Crystals of four elements: minimum direct gap and effective electron mass

We calculate the minimum direct gap and effective electron mass of 8 crystals of four elements with r2SCAN, running VASP 6.6.1, and collect the results in this table. We take the crystal structures from relaxations carried out with rVV10. We derive the mean atomic mass from the chemical formula, not from the calculations.

```
crystal	structure	minimum direct gap (eV)	electron mass (mₑ)	mean atomic mass (u)
Pb4TeSeS2	Pm	0.7	0.3	137
GeSnTeSe	R3m	0.6	0.2	99
AlGa2BN4	Cm	2.3	0.3	29
Sn4TeSeS2	Pm	0.9	0.4	93
Ge4TeSeS2	Pm	1.0	0.3	70
In3GeSbSe7	P3m1	0.7	0.3	91
ScGe2SbTe5	P3m1	0.4	0.4	106
Sc3GeSbSe7	P3m1	1.2	1.5	74
```

AlGa2BN4 has the largest minimum direct gap in the table, at 2.3 eV, and ScGe2SbTe5 has the smallest, at 0.4 eV. The mean atomic mass and the minimum direct gap tend to move in opposite directions: a higher mean atomic mass usually comes with a smaller minimum direct gap. Pb4TeSeS2 breaks the pattern relative to GeSnTeSe. Its mean atomic mass is higher (137 u against 99 u), while its minimum direct gap is larger (0.7 eV against 0.6 eV). Averaged over the 5 crystals that contain tellurium, the minimum direct gap comes to 0.7 eV. The other crystals give a mean of 1.4 eV. The minimum direct gap falls steadily as one element moves down its group: Ge4TeSeS2 1.0 eV, Sn4TeSeS2 0.9 eV, Pb4TeSeS2 0.7 eV.